# Density, band gap and lattice parameter a, computed for crystals of space group F-43m that contain hydrogen

Listed are 8 crystals of space group F-43m that contain hydrogen. For each, density, band gap and lattice parameter a were calculated with PBE, using GPAW.

| crystal | density (g/cm³) | band gap (eV) | a (Å) |
|---|---|---|---|
| MgFePbH6 | 5.70 | 0.77 | 6.991 |
| SrMgFeH6 | 3.38 | 1.53 | 6.992 |
| NaLiSiH6 | 1.22 | 1.54 | 7.044 |
| BaMgFeH6 | 3.78 | 1.45 | 7.324 |
| BaCdFeH6 | 5.14 | 1.53 | 7.383 |
| BaSrFeH6 | 4.17 | 1.15 | 7.701 |
| CsNaMnH6 | 2.40 | 2.56 | 8.440 |
| CsKMnH6 | 2.37 | 2.66 | 8.680 |

Among the crystals listed, band gap is largest for CsKMnH6 and smallest for MgFePbH6, with 2.66 eV and 0.77 eV respectively. A larger band gap mostly goes with a lower density. The tendency does not hold for BaCdFeH6 compared with BaMgFeH6. Although BaCdFeH6 has the larger band gap (1.53 eV, against 1.45 eV for BaMgFeH6), its density of 5.14 g/cm³ is higher than the 3.78 g/cm³ of BaMgFeH6.

Band gaps calculated with PBE are usually smaller than measured ones.